### Crystals of space group C222 that contain iridium: lattice parameter b and lattice parameter a

Here we give the lattice parameter b and lattice parameter a of 7 crystals of space group C222 that contain iridium. The values come from MACE-MPA-0 calculations in MACE 0.3.16. The mean atomic mass needs no calculation. The formula fixes it.

```
crystal	b (Å)	a (Å)	mean atomic mass (u)
Al8CoNiIr2	8.311	5.2685	59.83
Al8NiRhIr2	8.370	5.4581	63.49
Al8NiCuIr2	8.406	5.1479	60.21
Al8CuPtIr2	8.426	5.3071	71.58
Al8Cu3Ir	8.487	5.0530	49.89
Al8Cu2PtIr	8.532	5.1040	60.85
Hf2CoIr3Si4	9.743	5.5580	110.49
```

The lattice parameter a ranges from 5.0530 Å for Al8Cu3Ir to 5.5580 Å for Hf2CoIr3Si4. As a rule, the lattice parameter a is larger where the mean atomic mass is higher. The rule does not always hold. Among the departures from this tendency is Al8Cu2PtIr. Its mean atomic mass of 60.85 u exceeds the 59.83 u of Al8CoNiIr2, whereas its lattice parameter a (5.1040 Å) is smaller than the 5.2685 Å found for Al8CoNiIr2. Group the crystals that contain copper. There are 4 of them, with a mean lattice parameter a of 5.1530 Å. The others average 5.4282 Å.